Below are 12 point defects in crystals that contain tin with their maximum shift of a host atom and gap between filled and empty levels. The values come from calculations with r2SCAN+rVV10, run in VASP.

```
crystal	crystal structure	defect	max. shift of a host atom (Å)	gap between filled and empty levels (eV)
GeSnO2	P4/nmm	O vacancy (next to 4 Ge), cell of 31 atoms	0.077	0.18
MgSnTeS	R3m	S-on-Te antisite, cell of 28 atoms	0.149	0.43
GeSnTeS	R3m	Ge-on-Sn antisite, cell of 28 atoms	0.170	0.53
Si2GeSn	P-4m2	Si-on-Sn antisite, cell of 32 atoms	0.180	0.41
Hf2SiSnO8	I-4m2	Hf vacancy (8-fold site), cell of 23 atoms	0.403	1.44
Si5Sn	P3m1	Si vacancy (site 1 of 5), cell of 23 atoms	0.433	0.00
ZrSnS4	P2/m	S vacancy (next to 2 Sn and 1 Zr), cell of 23 atoms	0.439	0.68
SnICl	Pnma	Sn-on-Cl antisite, cell of 24 atoms	0.494	0.00
SnSb2Te4	R-3m	O interstitial, cell of 29 atoms	0.558	0.37
SnSeS	P3m1	Se vacancy (site 1 of 2), cell of 23 atoms	0.589	0.13
PtSnSe2S2	Pm	S vacancy (next to 1 Pt and 2 Sn), cell of 23 atoms	0.669	0.73
Ge7SnSe7S	Pm	Ge interstitial, cell of 33 atoms	1.269	0.00
```

The largest value of the maximum shift of a host atom is 1.269 Å, for the Ge interstitial in Ge7SnSe7S. The smallest is 0.077 Å, for the O vacancy in GeSnO2. No clear tendency connects the maximum shift of a host atom with the gap between filled and empty levels in these crystals.

For the Si vacancy in Si5Sn, the maximum shift of a host atom is 0.433 Å and the gap between filled and empty levels is 0.00 eV. For the S vacancy in ZrSnS4, they are 0.439 Å and 0.68 eV. So the maximum shift of a host atom matches closely, but the gap between filled and empty levels clearly differs. Mean maximum shift of a host atom of the 3 crystals that contain selenium: 0.842 Å. Mean maximum shift of a host atom of the others: 0.323 Å.